### Effective electron mass and mean nearest-neighbour distance in a set of crystals that contain silver

The effective electron mass and mean nearest-neighbour distance shown below were not measured but calculated, with PBEsol in VASP 6.6.1, for 11 crystals that contain silver.

\begin{tabular}{lrrr}
\hline
crystal & structure & electron mass (mₑ) & mean nearest-neighbour distance (Å) \\
\hline
K4AgAuP2 & Cm & 0.294 & 2.85 \\
LaScAg2O4 & P2/c & 0.665 & 2.08 \\
CuAgC4N6 & Amm2 & 0.380 & 1.31 \\
NaLi3AgBr2Cl3 & Imm2 & 0.415 & 2.63 \\
CrAgO2 & C2/m & 0.923 & 2.00 \\
Ag2SiSnCO7 & P2\_1/m & 0.437 & 1.67 \\
Mg4Ga2Ag2Se3S5 & P1 & 0.182 & 2.37 \\
NbAg3Te2S2 & Cmm2 & 1.008 & 2.45 \\
Y2CuAgO4 & P-3m1 & 1.032 & 2.01 \\
ZrAg2WO6 & R-3 & 0.483 & 2.03 \\
Cs4NaTa2AgS8 & F222 & 2.001 & 2.64 \\
\hline
\end{tabular}

Of all the crystals listed, Cs4NaTa2AgS8 has the largest effective electron mass (2.001 mₑ) and Mg4Ga2Ag2Se3S5 the smallest (0.182 mₑ). The effective electron mass and the mean nearest-neighbour distance do not seem to follow each other in any clear way for the crystals listed. It can also help to split the table into groups. The 3 crystals that contain sulfur have a mean effective electron mass of 1.064 mₑ, while the rest have a mean of 0.579 mₑ.